Calculated band gaps, crystals that contain antimony

The band gaps given here for 17 crystals that contain antimony came from PBEsol+D3(BJ) calculations run in GPAW. The crystal structures had been relaxed with PBE+D3(BJ) before these calculations. The mean atomic mass in the table was not a result of the calculations but followed from the formula.

```
crystal	structure	band gap (eV)	mean atomic mass (u)
BiSb3Te6	Cm	0.0	133.99
BiSbTe2Se	P2_1/m	0.2	132.98
Sb2Te3	R-3m	0.0	125.26
InSbTe3	R3m	0.0	123.88
Cd2SbPTe6	Cm	0.0	114.32
Sb4Te4SeS	Pm	0.3	110.85
Sb2Se	P4/nmm	0.0	107.50
Sb2Te2S	R3m	0.4	106.16
GaSbTeSe2	Cm	0.0	95.41
SbSeBr	Pnma	1.2	93.55
SbAsI3Cl3	P3	2.4	85.47
Cu2Sb2Se5	P-3m1	0.0	85.05
SbSBr	Pnma	1.6	77.91
SbSeS	C2/m	0.5	77.60
CuSbBr2F2	Pmn2_1	0.9	63.85
SbAsO3	P2_1/c	3.1	48.94
SbPO4	P2_1/m	3.8	36.12
```

Averaged over the 8 crystals that contain tellurium, the band gap was 0.1 eV. For the remaining crystals the mean was 1.5 eV. In most pairs of crystals, the one with the larger band gap had the lower mean atomic mass. An example that did not follow was Sb4Te4SeS against Cu2Sb2Se5. The band gap was 0.3 eV for Sb4Te4SeS and 0.0 eV for Cu2Sb2Se5, yet the mean atomic mass of Sb4Te4SeS (110.85 u) was higher than that of Cu2Sb2Se5 (85.05 u). These calculations did not show whether all of these crystals can be made, and some of them exist only on paper.